Computed band gap, mean nearest-neighbour distance and density for crystals of space group Amm2 that contain oxygen

Calculated values of the band gap, mean nearest-neighbour distance and density are reported here for 11 crystals of space group Amm2 that contain oxygen. All calculations used WC as implemented in SIESTA 5.4.2.

| crystal | band gap (eV) | mean nearest-neighbour distance (Å) | density (g/cm³) |
|---|---|---|---|
| ScTaPb2O6 | 2.6 | 2.062 | 9.06 |
| WMoO6 | 1.0 | 1.806 | 5.55 |
| KLaTi2O6 | 1.8 | 2.094 | 5.18 |
| Hf3NbO8 | 0.0 | 2.055 | 9.69 |
| BaSrZn2O4 | 2.2 | 2.144 | 6.01 |
| BaCaZr2O6 | 3.2 | 2.155 | 5.27 |
| TaNbV2O10 | 1.4 | 1.776 | 4.12 |
| KLaHf2O6 | 3.4 | 2.191 | 7.66 |
| Sr2ZrHfO6 | 3.4 | 2.180 | 6.42 |
| KLaZr2O6 | 3.0 | 2.197 | 5.40 |
| BaSrZr2O6 | 3.1 | 2.237 | 5.80 |

Crystals with a larger band gap tend to have a larger mean nearest-neighbour distance as well. The tendency does not hold for Sr2ZrHfO6 compared with BaSrZr2O6. Although the band gap of Sr2ZrHfO6 is larger, 3.4 eV as opposed to 3.1 eV, its mean nearest-neighbour distance of 2.180 Å is smaller than the 2.237 Å of BaSrZr2O6. The mean nearest-neighbour distance ranges from 1.776 Å for TaNbV2O10 to 2.237 Å for BaSrZr2O6.